Calculated band gaps of crystals that contain scandium

For 10 crystals that contain scandium, the band gaps were calculated with GLLB-SC in GPAW. The values are given below. The calculations used structures previously relaxed with PBEsol. Values of mean atomic mass follow directly from the chemical formula.

<table>
<tr><th>crystal</th><th>structure</th><th>mean atomic mass (u)</th><th>band gap (eV)</th></tr>
<tr><td>Sc2AlN3</td><td>Immm</td><td>26</td><td>2.0</td></tr>
<tr><td>ScAlO3</td><td>R32</td><td>24</td><td>7.8</td></tr>
<tr><td>ScNbPb2O6</td><td>Amm2</td><td>65</td><td>4.3</td></tr>
<tr><td>ScGaN2</td><td>R-3m</td><td>36</td><td>3.2</td></tr>
<tr><td>Sc2Al3Ga2N7</td><td>Cm</td><td>29</td><td>4.0</td></tr>
<tr><td>ScGaO3</td><td>R3c</td><td>33</td><td>6.5</td></tr>
<tr><td>YSc2AlN4</td><td>C2</td><td>33</td><td>1.7</td></tr>
<tr><td>ScInO3</td><td>R3c</td><td>42</td><td>5.2</td></tr>
<tr><td>ScBiO3</td><td>P6_3/mmc</td><td>60</td><td>3.3</td></tr>
<tr><td>Sc2GaN3</td><td>I4/mmm</td><td>34</td><td>1.9</td></tr>
</table>

No clear relation between the band gap and the mean atomic mass is seen in this table. Split by whether they contain oxygen, the crystals give mean band gaps of 5.4 eV (5 crystals) and 2.6 eV (the rest).

Calculations like these leave open whether all of the crystals can be made, and some of them exist only on paper.